## Calculated formation energy and density of states near the Fermi level for crystals of space group P4mm that contain bismuth

For 11 crystals of space group P4mm that contain bismuth I give here the formation energy and density of states near the Fermi level. The values come from my own calculations with PBEsol, run in VASP. The mean atomic mass in the table is not a result of the calculations. It follows directly from the formula.

| crystal | mean atomic mass (u) | formation energy (eV/atom) | DOS within 0.2 eV of the Fermi level (states/eV per atom) |
|---|---|---|---|
| VBiO3 | 62 | -1.770 | 0.450 |
| NiBiO3 | 63 | -1.033 | 0.316 |
| LaYAu2Bi4 | 182 | -0.626 | 0.408 |
| SmYAu2Bi4 | 184 | -0.588 | 1.320 |
| LuYAu2Bi4 | 187 | -0.523 | 0.406 |
| LiGa3Hg3Bi | 128 | -0.062 | 0.375 |
| LiGa3In3Bi | 96 | -0.041 | 0.415 |
| NaLiFe2Bi2 | 93 | 0.042 | 0.363 |
| InNi2Bi | 110 | 0.100 | 0.437 |
| In3Ag3Bi2N2 | 111 | 0.414 | 0.399 |
| In3Au3Bi2N2 | 138 | 0.459 | 0.428 |

I find no clear connection between formation energy and mean atomic mass among these crystals. These calculations say nothing about whether each crystal can be made. Some of them exist only on paper.